Calculated electron affinity, minimum direct gap and ionisation energy of films that contain oxygen

Using GPAW, the electron affinity, minimum direct gap and ionisation energy were calculated at the HSE06@PBE level for 10 films that contain oxygen, and the values are summarised in the following table. Prior to these calculations, all structures were relaxed with r2SCAN.

\begin{tabular}{lrrrrr}
\hline
crystal & crystal structure & film & electron affinity (eV) & minimum direct gap (eV) & ionisation energy (eV) \\
\hline
Li2O(111) & antifluorite & 10.5 Å & 0.9 & 4.3 & 5.16 \\
NaCNO(11-20) & R3m & 8.6 Å & 1.3 & 5.9 & 7.12 \\
MgO(001) & rock salt & 6.3 Å & 1.4 & 5.1 & 6.50 \\
HfO2(001) & P4\_2/mnm & 4.8 Å & 1.9 & 4.1 & 5.97 \\
ZnO(110) & zinc blende & 6.4 Å & 4.4 & 3.0 & 7.42 \\
SiGeO4(010) & Cmmm & 9.2 Å & 4.8 & 4.1 & 8.87 \\
SiO2(110) & rutile & 5.9 Å & 3.2 & 6.2 & 9.47 \\
ZrO2(100) & P4\_2/nmc & 7.2 Å & 1.7 & 5.4 & 7.08 \\
Si2N2O(010) & Cmc2\_1 & 11.1 Å & 2.8 & 4.8 & 7.48 \\
ZrHf3O8(100) & Cmmm & 10.3 Å & 3.6 & 4.7 & 8.16 \\
\hline
\end{tabular}

In general, the ionisation energy tends to be higher where the electron affinity is larger. The comparison of HfO2(001) with NaCNO(11-20) runs counter to this trend. Although HfO2(001) has the larger electron affinity of the two (1.9 eV against 1.3 eV), its ionisation energy is lower (5.97 eV against 7.12 eV). ZnO(110) and SiO2(110) likewise run against the trend, since ZnO(110) has the larger electron affinity (4.4 eV against 3.2 eV) but a lower ionisation energy (7.42 eV against 9.47 eV).